Calculated net spin moment per atom, density of states near the Fermi level and degree of spin polarisation near the Fermi level of crystals that contain manganese

We calculated the net spin moment per atom, density of states near the Fermi level and degree of spin polarisation near the Fermi level for 9 crystals that contain manganese with PBE in CP2K 2026.2, and the results are listed below. The mean atomic mass in the table is not a result of the calculations. It follows directly from the chemical formula.

```
crystal	net moment per atom (μB)	DOS within 0.2 eV of the Fermi level (states/eV per atom)	degree of spin polarisation (%)	mean atomic mass (u)
MnMoSi2 (P2_1)	0.5	0.68	1.55	51.8
BaMnBiP (I4/mmm)	1.0	0.57	8.07	108.1
MnCuP (P-62m)	1.0	0.59	9.23	49.8
Mn2TeSe (P-6m2)	2.2	0.63	10.35	79.1
MgMn2Ir (Ama2)	1.9	0.81	21.18	81.6
MnCd2Rh (Heusler)	1.0	0.66	26.23	95.7
MnFeNi6 (Fm-3m)	1.3	0.68	44.18	57.9
MnCrSe2 (P4/mmm)	2.2	0.41	52.20	66.2
CsMn2P2 (I4/mmm)	0.7	0.61	64.95	60.9
```

Of all the crystals in the table, MgMn2Ir has the highest density of states near the Fermi level, 0.81 states/eV per atom, and MnCrSe2 has the lowest, 0.41 states/eV per atom. In this table, the density of states near the Fermi level and the degree of spin polarisation near the Fermi level are not related in any clear way.